## Crystals of space group P4mm that contain fluorine: lattice parameter c and density

I calculated the lattice parameter c and density of 10 crystals of space group P4mm that contain fluorine with PET-MAD-S 1.6, running UPET, and set out the values in the table below.

| crystal | c (Å) | density (g/cm³) |
|---|---|---|
| CsTlBrF | 7.187 | 5.00 |
| La2SbClF2 | 7.116 | 5.89 |
| Ba2Zr2N3F3 | 8.911 | 5.54 |
| SnPbBr2F2 | 7.744 | 6.58 |
| SnPbCl2F2 | 7.275 | 6.01 |
| Ba2IBrF2 | 8.015 | 5.18 |
| La2AsClF2 | 6.938 | 5.79 |
| Ba2BrClF2 | 7.421 | 4.83 |
| Pb2BrClF2 | 7.534 | 7.27 |
| SnPbI2F2 | 9.106 | 6.45 |

No crystal in the table exceeds SnPbI2F2 in lattice parameter c (9.106 Å), and none falls below La2AsClF2 (6.938 Å). The lattice parameter c gives little indication of the density here. The two do not appear to be related in any clear way. In the series SnPbCl2F2 7.275 Å, SnPbBr2F2 7.744 Å, SnPbI2F2 9.106 Å, where only one element changes, passing down a group of the periodic table, the lattice parameter c rises at each step. The 5 crystals that contain chlorine have a mean lattice parameter c of 7.257 Å, the others one of 8.193 Å.